### Table of minimum optical phonon frequency, Debye temperature, maximum zone-centre phonon frequency without LO shift and longitudinal speed of sound for crystals that contain mercury

Each row of the table is one of 9 crystals that contain mercury. The columns hold minimum optical phonon frequency, Debye temperature, maximum zone-centre phonon frequency without LO shift and longitudinal speed of sound. These were obtained from calculations with PET-OMat-S in UPET 0.3.1.

```
crystal,structure,min. optical phonon at Γ (cm⁻¹),elastic Debye temperature (K),"max. phonon at Γ, no LO shift (cm⁻¹)",longitudinal speed of sound (km/s)
HgPbTeSe,P3m1,18.24,68.07,134.5,2.29
Zn2HgTe3,I-4m2,30.22,180.59,174.8,3.20
BaHg2SnSe4,I222,20.66,151.23,212.0,2.70
Ti2HgSn,Pmmm,65.92,248.91,223.4,4.05
MgHg4Te2Se3,R3m,15.49,148.39,238.8,2.87
Hg5SeS4,Cm,25.12,166.41,260.4,3.09
MgCdHg3Se5,Imm2,22.71,166.45,273.4,3.15
Zn5HgS6,Pm,32.11,302.71,325.6,4.72
Mg3Hg3SeS5,P3m1,19.57,212.27,354.4,3.86
```

The minimum optical phonon frequency ranges from 15.49 cm⁻¹ for MgHg4Te2Se3 to 65.92 cm⁻¹ for Ti2HgSn. In this table, a higher minimum optical phonon frequency tends to go with a higher Debye temperature. The tendency has exceptions. Compare Hg5SeS4 with Mg3Hg3SeS5. The minimum optical phonon frequency is 25.12 cm⁻¹ for Hg5SeS4 and 19.57 cm⁻¹ for Mg3Hg3SeS5, so it is higher for Hg5SeS4. The Debye temperature is 166.41 K for Hg5SeS4 and 212.27 K for Mg3Hg3SeS5, which is lower for Hg5SeS4.